Here are 9 films with (110) faces. Their mean nearest-neighbour distance, electron affinity, minimum direct gap and ionisation energy were calculated with PBEsol in the unnamed code.

\begin{tabular}{lrrrrrr}
\hline
crystal & crystal structure & film & mean nearest-neighbour distance (Å) & electron affinity (eV) & minimum direct gap (eV) & ionisation energy (eV) \\
\hline
SrCl2(110) & fluorite & 17.1 Å & 2.94 & 1.5 & 4.7 & 6.15 \\
SiGeO4(110) & C222\_1 & 15.0 Å & 1.65 & 4.1 & 4.3 & 8.29 \\
CdF2(110) & fluorite & 9.5 Å & 2.29 & 4.5 & 3.0 & 7.33 \\
GaP(110) & zinc blende & 15.4 Å & 2.34 & 4.3 & 1.6 & 5.30 \\
Cs2PtBr6(110) & Fm-3m & 11.3 Å & 2.74 & 5.0 & 1.3 & 6.30 \\
MgHgTe2(110) & I-42d & 13.7 Å & 2.76 & 4.1 & 1.3 & 5.36 \\
PbSe(110) & – & 9 Å, Pb at the surface & 2.85 & 3.7 & 1.1 & 4.76 \\
Pb2SeS(110) & P4mm & 18.4 Å & 2.82 & 3.7 & 0.7 & 4.42 \\
CdGeAs2(110) & I-42d & 12.6 Å & 2.47 & 4.4 & 0.7 & 4.99 \\
\hline
\end{tabular}

The electron affinity and the mean nearest-neighbour distance tend to move in opposite directions: larger electron affinity, smaller mean nearest-neighbour distance. An exception: Cs2PtBr6(110) has a larger electron affinity than SiGeO4(110) (5.0 eV, 4.1 eV), and still its mean nearest-neighbour distance is larger (2.74 Å, 1.65 Å). At 2.94 Å, the mean nearest-neighbour distance of SrCl2(110) is the largest here. The mean nearest-neighbour distance of SiGeO4(110), 1.65 Å, is the smallest.